Computed maximum atomic spin moment, change in volume per atom, density of states near the Fermi level and distance to the site's neighbours of point defects in crystals that contain palladium

Calculations with PBEsol in the unnamed code yield the maximum atomic spin moment, change in volume per atom, density of states near the Fermi level and distance to the site's neighbours for 9 point defects in crystals that contain palladium. These values make up the table.

| crystal | crystal structure | defect | max. spin moment of an atom (μB) | change in volume (%) | DOS within 0.4 eV of the Fermi level (states/eV per atom) | mean distance to neighbours (Å) |
|---|---|---|---|---|---|---|
| CoPdO2 | R-3m | 14.3% Fe | 2.88 | −0.6 | 0.382 | 1.8846 |
| V2AuPdS4 | P-3m1 | Sn-doped, cell of 32 atoms | 0.42 | 5.7 | 0.441 | 2.4967 |
| InAuPd2Sn | P3m1 | Fe-doped, cell of 30 atoms | 1.88 | −0.8 | 0.460 | 2.7612 |
| NiPdGe | P4/nmm | 25% Fe | 0.84 | 0.2 | 0.513 | 2.5938 |
| FePdPb4 | I422 | 25% Cu | 2.60 | 0.5 | 0.656 | 2.9270 |
| MnFeNi3Pd3 | Pmmm | 16.7% Li | 3.61 | −1.5 | 0.702 | 2.6302 |
| NiPd | C2/m | 5.56% Ag | 0.83 | 1.4 | 1.430 | 2.6750 |
| Ni5Pd3 | Pm | 8.33% Co | 2.00 | −1.2 | 1.581 | 2.5915 |
| CePd2Si2 | I4/mmm | Ga-doped, −1.6% biaxial strain in the (001) plane, cell of 25 atoms | 0.20 | 0.6 | 1.605 | 2.4890 |

The change in volume per atom and the maximum atomic spin moment broadly run in opposite directions. One exception is CoPdO2 with 14.3% Fe. Its change in volume per atom of −0.6 % exceeds the −1.2 % of Ni5Pd3 with 8.33% Co, but its maximum atomic spin moment (2.88 μB) is larger than that of Ni5Pd3 with 8.33% Co (2.00 μB).